# Calculated values of maximum zone-centre phonon frequency without LO shift, shear modulus and elastic constant C13 for a set of crystals of three elements

For this table we calculated the maximum zone-centre phonon frequency without LO shift, shear modulus and elastic constant C13 of 11 crystals of three elements, using r2SCAN as implemented in the unnamed code. The mean atomic mass column needs no calculation of its own, since the formula fixes it.

```
crystal           max. phonon at Γ, no LO shift (cm⁻¹)  shear modulus (GPa)  C13 (GPa)  mean atomic mass (u)
Al6AsN5 (P31m)                                   725.3                  104       86.9                    26
TiRuO4 (P-42_1m)                                 747.2                  101      211.2                    35
AlCu2Ag (P-3m1)                                  323.2                   44       84.1                    65
Al2BiAs (P3m1)                                   345.3                   32       24.6                    84
TiAgIr2 (P4/mmm)                                 221.4                  113      199.3                   135
HfGeO4 (I4_1md)                                  846.4                  108      157.8                    53
Al2SbAs (P-4m2)                                  364.1                   38       46.7                    63
In5Bi2P3 (I-4m2)                                 293.9                   23       40.5                   108
ZrTaGe2 (P4/mmm)                                 285.8                   67       43.0                   104
Ti3Al2W3 (R32)                                   340.8                   71      135.2                    94
TaNbN (P3m1)                                     543.0                  116      219.8                    96
```

Among the crystals in the table, TaNbN has the highest shear modulus at 116 GPa, and In5Bi2P3 has the lowest at 23 GPa. Crystals with a higher shear modulus tend to have a higher elastic constant C13 as well, though not in every case. One exception is HfGeO4. Its shear modulus is higher than that of TiRuO4 (108 GPa against 101 GPa), yet its elastic constant C13 is lower (157.8 GPa against 211.2 GPa).